The table below lists the change in volume per atom and substitution energy of 12 point defects in crystals that contain gallium, calculated with r2SCAN in the unnamed plane-wave code.

```
crystal       crystal structure                      defect  change in volume (%)  substitution energy (eV)
Ta2GaC                 P6_3/mmc  Zr-doped, cell of 32 atoms                  0.98                      −0.6
Ga6In2Sb3As5               P3m1   S-doped, cell of 48 atoms                  0.37                       0.4
AlGaAsN                    Pmm2  Si-doped, cell of 32 atoms                  4.42                       1.6
Ga2In2Sb3As                  Cm  Ti-doped, cell of 32 atoms                  0.64                       0.7
ScGa2N3                  P6_3mc   C-doped, cell of 48 atoms                  0.48                       3.4
La2GaIn                  P4/mmm  Cu-doped, cell of 32 atoms                 −0.38                       1.1
Nb2GaC                 P6_3/mmc  Si-doped, cell of 32 atoms                 −0.52                       0.1
AlGa3In2N6                 P3m1   C-doped, cell of 36 atoms                  0.71                       3.8
Ga4AsP3                    Amm2  Ge-doped, cell of 32 atoms                  0.48                       1.9
GaSb                zinc blende   C-doped, cell of 32 atoms                 −2.53                       4.3
Ga2SbAs                     R3m  Te-doped, cell of 32 atoms                  1.26                       0.4
AlGa5As3P3                   Pm  Bi-doped, cell of 24 atoms                  3.00                       1.7
```

In terms of substitution energy, the extremes are C-doped GaSb (4.3 eV) and Zr-doped Ta2GaC (−0.6 eV). Within this set, knowing the change in volume per atom of a crystal says little about its substitution energy. For the 3 entries that contain nitrogen, the mean substitution energy comes to 2.9 eV. For all other entries it is 1.1 eV.

Only neutral defects are considered, and atoms added or removed are exchanged with the pure elements.